Calculated distance to the site's neighbours and change in volume per atom of point defects in crystals that contain silicon

Below are 13 point defects in crystals that contain silicon with their distance to the site's neighbours and change in volume per atom. All values were calculated with LDA using GPAW 26.7.0.

| crystal | crystal structure | defect | mean distance to neighbours (Å) | change in volume (%) |
|---|---|---|---|---|
| BaSi2 | CdI2 type | 16.7% Na | 3.190 | -0.958 |
| SiGe2Sn | P-4m2 | 12.5% Sb | 2.630 | 0.748 |
| SiGe9 | R3m | Sb-doped, cell of 30 atoms | 2.617 | 2.273 |
| MoSiC2 | P6_3mc | 12.5% Nb | 2.079 | 0.708 |
| Zr3Si5C8 | P-4 | P-doped, cell of 32 atoms | 1.854 | -0.708 |
| NbNiSi | half-Heusler | 12.5% Co | 2.394 | -0.228 |
| Si7Ge | P-43m | Ga-doped, cell of 32 atoms | 2.377 | 0.096 |
| WSi2 | P6_222 | 16.7% Sb | 2.715 | 8.792 |
| Si5Sn | Imm2 | 20% Al | 2.462 | 3.720 |
| SiGe3 | P-6m2 | 12.5% Sb | 2.608 | 2.405 |
| SiO2 | rutile | 25% Se | 1.965 | 11.211 |
| Co3NiSi4 | R3 | 25% Al | 2.534 | 2.037 |
| Y2Ti2SiGe | P4mm | Sn-doped, cell of 24 atoms | 2.925 | 1.720 |

The largest distance to the site's neighbours in the table belongs to BaSi2 with 16.7% Na, at 3.190 Å, and the smallest distance to the site's neighbours belongs to P-doped Zr3Si5C8, at 1.854 Å. For this set, the change in volume per atom and the distance to the site's neighbours look largely unrelated.